Calculated minimum optical phonon frequency, mean nearest-neighbour distance and shear modulus of crystals of space group R-3m

I calculated the minimum optical phonon frequency, mean nearest-neighbour distance and shear modulus of 11 crystals of space group R-3m with SevenNet-l3i5, using SevenNet, and put the results in the table below.

| crystal | min. optical phonon at Γ (cm⁻¹) | mean nearest-neighbour distance (Å) | shear modulus (GPa) |
|---|---|---|---|
| CoPtSi4 | 73.7 | 2.312 | 29.76 |
| Ti4AlMo2Sn | 79.7 | 2.630 | 22.84 |
| ZrCr3N4 | −166.3 | 2.109 | 73.55 |
| Sn5Te2S3 | −79.6 | 3.005 | 17.34 |
| LuTeF | 29.2 | 2.666 | 21.91 |
| KBiO2 | −75.8 | 2.547 | 32.29 |
| Ta4CrC5 | 50.9 | 2.197 | 142.41 |
| Eu2TeSe | 62.3 | 3.153 | 20.82 |
| TaCrC2 | 81.1 | 2.117 | 132.26 |
| TiMoN2 | −110.7 | 2.131 | 69.25 |
| Zr2Hf2TiO10 | −165.3 | 2.153 | 92.96 |

As a rough trend, the entries with a larger mean nearest-neighbour distance have a lower shear modulus. One case that doesn't fit is Ta4CrC5 compared with ZrCr3N4. The mean nearest-neighbour distance of Ta4CrC5 is 2.197 Å and that of ZrCr3N4 is 2.109 Å, but the shear modulus of Ta4CrC5 (142.41 GPa) is higher than the 73.55 GPa of ZrCr3N4. The 3 crystals that contain chromium have a mean shear modulus of 116.07 GPa, the others one of 38.40 GPa. The negative values in the phonon table are imaginary frequencies, written with a minus sign by convention. They tell me the structure is unstable in this form.